### Table of Debye temperature, density and density of states near the Fermi level for crystals of space group Cmcm

Below are 9 crystals of space group Cmcm with their Debye temperature, density and density of states near the Fermi level. The values come from r2SCAN calculations run in the unnamed code.

```
crystal  elastic Debye temperature (K)  density (g/cm³)  DOS within 0.2 eV of the Fermi level (states/eV per atom)
NiB                              683.5             7.31                                                       0.27
Al2Ru                            556.1             6.24                                                       0.33
HfSi2                            456.3             8.02                                                       0.22
Li2In                            293.4             3.83                                                       0.26
ThAl                             246.7             8.00                                                       0.94
ThGa                             246.4             9.74                                                       0.84
ThRh                             160.6            11.98                                                       0.58
ThPt                             158.6            14.38                                                       0.61
ThIr                             144.2            15.02                                                       0.56
```

Where the Debye temperature is higher, the density is mostly lower. Not every crystal fits. NiB has the higher Debye temperature (683.5 K, against 293.4 K for Li2In) but the higher density (7.31 g/cm³, against 3.83 g/cm³). Taken as a group, the 5 crystals that contain thorium have a mean Debye temperature of 191.3 K. The remaining crystals have a mean of 497.3 K. The Debye temperature is highest for NiB, at 683.5 K, and lowest for ThIr, at 144.2 K.